What follows is a table of maximum shift of a host atom and defect formation energy for 13 carbon interstitials, computed with PET-OMat-S in UPET.

| crystal | crystal structure | defect | max. shift of a host atom (Å) | defect formation energy (eV) |
|---|---|---|---|---|
| ZrHf3N4 | Imm2 | C interstitial, cell of 41 atoms | 1.48 | 4.21 |
| Zr2HfTiN4 | R3m | C interstitial, cell of 33 atoms | 1.40 | 4.37 |
| HfN | rock salt | C interstitial, cell of 33 atoms | 1.40 | 4.20 |
| RuReB4 | P-6m2 | C interstitial, cell of 25 atoms | 0.87 | 5.29 |
| Ti4TeS3 | P-6m2 | C interstitial, cell of 33 atoms | 0.78 | 2.22 |
| Ge7C | C2/m | C interstitial, cell of 33 atoms | 0.69 | 2.33 |
| HfTi2CN2 | P3m1 | C interstitial, cell of 25 atoms | 0.66 | 5.12 |
| BaSi2 | CdI2 type | C interstitial, cell of 28 atoms | 0.39 | 2.27 |
| Zr2Al | I4/mcm | C interstitial, cell of 25 atoms | 0.29 | -0.31 |
| Zr3Mo3Bi2 | R32 | C interstitial, cell of 33 atoms | 0.27 | 0.32 |
| BaRh2 | cubic Laves | C interstitial, cell of 25 atoms | 0.20 | -1.05 |
| Sc3AuRu2 | P4/mmm | C interstitial, cell of 25 atoms | 0.20 | 0.49 |
| TiPdGe | P-62m | C interstitial, cell of 28 atoms | 0.20 | 1.50 |

Of the crystals in the table, the C interstitial in RuReB4 has the highest defect formation energy (5.29 eV) and the C interstitial in BaRh2 the lowest defect formation energy (-1.05 eV). On the whole, the defect formation energy goes up with the maximum shift of a host atom: where the maximum shift of a host atom is larger, the defect formation energy is mostly higher too.

Compare the C interstitial in ZrHf3N4 with the C interstitial in RuReB4: the maximum shift of a host atom is 1.48 Å for the C interstitial in ZrHf3N4 and 0.87 Å for the C interstitial in RuReB4, so the C interstitial in ZrHf3N4 has the larger maximum shift of a host atom. Even so, its defect formation energy of 4.21 eV is lower than the 5.29 eV of the C interstitial in RuReB4. Averaged over the 4 crystals that contain hafnium, the defect formation energy is 4.47 eV. For the remaining crystals the mean is 1.45 eV. Each defect is neutral, and its energy is counted relative to the pure elements for any atoms added or removed.